**Data for films with (11-20) faces: calculated density of states near the Fermi level, work function and surface energy**

Listed here are 10 films with (11-20) faces with their density of states near the Fermi level, work function and surface energy. These are calculated values, obtained with PBEsol in VASP, not measurements.

```
crystal,crystal structure,film,DOS within 0.2 eV of the Fermi level (states/eV per atom),work function (eV),surface energy (J/m²)
NiS(11-20),R3m,14.1 Å,0.428,5.26,0.799
Al4NiHg(11-20),R-3m,8.3 Å,0.432,4.46,1.291
BaSi2(11-20),P6/mmm,10.2 Å,0.330,3.13,0.485
LiNiSeS(11-20),P3m1,6.9 Å,0.521,4.90,0.666
NbN(11-20),NiAs type,5.9 Å,0.697,3.92,2.897
LaCu2(11-20),P6/mmm,4.3 Å,1.024,3.63,1.321
TiTaWC3(11-20),P3m1,7.7 Å,0.500,4.18,3.428
NbSbF(11-20),R3m,4.6 Å,0.369,3.79,0.553
LiCdSn(11-20),P6_3/mmc,4.8 Å,0.480,4.08,0.548
CoRu(11-20),R-3m,6.4 Å,1.442,4.62,2.984
```

The density of states near the Fermi level and the surface energy tend to go together here. Where the density of states near the Fermi level is higher, the surface energy is mostly higher as well. One exception is LaCu2(11-20). Its density of states near the Fermi level is higher than that of TiTaWC3(11-20) (1.024 states/eV per atom against 0.500 states/eV per atom), yet its surface energy is lower (1.321 J/m² against 3.428 J/m²).

LiNiSeS(11-20) and Al4NiHg(11-20) likewise go against the tendency. Of the two, LiNiSeS(11-20) has the higher density of states near the Fermi level (0.521 states/eV per atom, compared with 0.432 states/eV per atom for Al4NiHg(11-20)), and still its surface energy of 0.666 J/m² is lower than the 1.291 J/m² of Al4NiHg(11-20). Among these crystals the surface energy is highest for TiTaWC3(11-20) and lowest for BaSi2(11-20), with values of 3.428 J/m² and 0.485 J/m².